We computed the formation energy, volume per atom and density of 20 crystals that contain tantalum at the optB88-vdW level in CP2K, and the table gathers the values. The mean atomic mass listed alongside is simply derived from each formula.

```
crystal     structure  formation energy (eV/atom)  mean atomic mass (u)  volume per atom (Å³)  density (g/cm³)
TaC         rock salt                       -0.79                 96.48                 11.15            14.37
TaC           WC type                       -0.37                 96.48                 11.57            13.85
HfTaC2         P4/mmm                       -1.01                 95.87                 11.75            13.55
TaMoCN           P3m1                       -0.61                 75.73                 10.80            11.65
TaAs        rock salt                        0.06                127.94                 18.45            11.51
TaNbCN          P-6m2                       -0.88                 74.97                 11.32            11.00
TaGe2          P6_222                       -0.09                108.74                 16.81            10.74
TiTaMo           P3m1                       -0.11                108.26                 16.81            10.69
TaNb3           Fm-3m                        0.00                114.92                 18.07            10.56
TiTaN2          P-3m1                       -1.50                 64.21                 10.39            10.26
TaW3Te2Se6      P-6m2                       -0.45                121.79                 23.10             8.75
TaNb2Ge6         C222                       -0.18                 89.17                 16.94             8.74
TaWSe4          P-6m2                       -0.68                113.45                 22.25             8.47
TaPtTe2Se2       P2/m                       -0.36                131.53                 27.09             8.06
LiTaSe2      P6_3/mmc                       -1.05                 86.46                 18.35             7.82
TaNbWMoSe8       Pmm2                       -0.71                 98.78                 22.32             7.35
HfTaSe2S2          Pm                       -1.35                 96.92                 22.17             7.26
TaWS4           P-3m1                       -1.19                 82.17                 18.95             7.20
TaMoS4          P-3m1                       -1.21                 67.52                 18.93             5.92
Li2TaNbS6          R3                       -1.20                 48.01                 19.43             4.10
```

TaPtTe2Se2 has the largest volume per atom in the table, at 27.09 Å³, and TiTaN2 has the smallest volume per atom, at 10.39 Å³. Crystals with a higher density mostly show a smaller volume per atom, although not every pair need follow this. One exception is given by TaW3Te2Se6 and TaMoS4: the density is higher for TaW3Te2Se6 (8.75 g/cm³) than for TaMoS4 (5.92 g/cm³), while the volume per atom is larger for TaW3Te2Se6 (23.10 Å³) than for TaMoS4 (18.93 Å³). Although TaW3Te2Se6 has the larger volume per atom, it is the denser of the two because its atoms are heavier on average, at 121.79 u against 67.52 u for TaMoS4. The mean volume per atom is 11.32 Å³ among the 5 entries that contain carbon and 19.34 Å³ among those that do not.

Whether all of these crystals can actually be made is not something these calculations can answer, and some of them are purely hypothetical.